# Computed values: lattice parameters a of crystals of space group Pm-3m that contain carbon

In this example, CP2K and optB88-vdW were used to calculate the lattice parameters a for 8 crystals of space group Pm-3m that contain carbon, and the results are collected in the table below. Strictly speaking, the mean atomic mass is not a result of these calculations but a value that follows from the formula.

| crystal | mean atomic mass (u) | a (Å) |
|---|---|---|
| ZrRu3C | 81.29 | 4.1095 |
| Ti3AuC | 70.52 | 4.1755 |
| Ti3AlC | 36.52 | 4.1807 |
| Ti3TlC | 72.00 | 4.2606 |
| Ta3AlC | 116.37 | 4.2848 |
| Sc3AlC | 34.77 | 4.4963 |
| Lu3InC | 130.35 | 4.7547 |
| Y3AlC | 61.14 | 4.8763 |

Within this table, knowing the lattice parameter a of a crystal does not help to predict its mean atomic mass in any clear way. Among these crystals, Y3AlC has the largest lattice parameter a (4.8763 Å). The smallest value, 4.1095 Å, is found for ZrRu3C.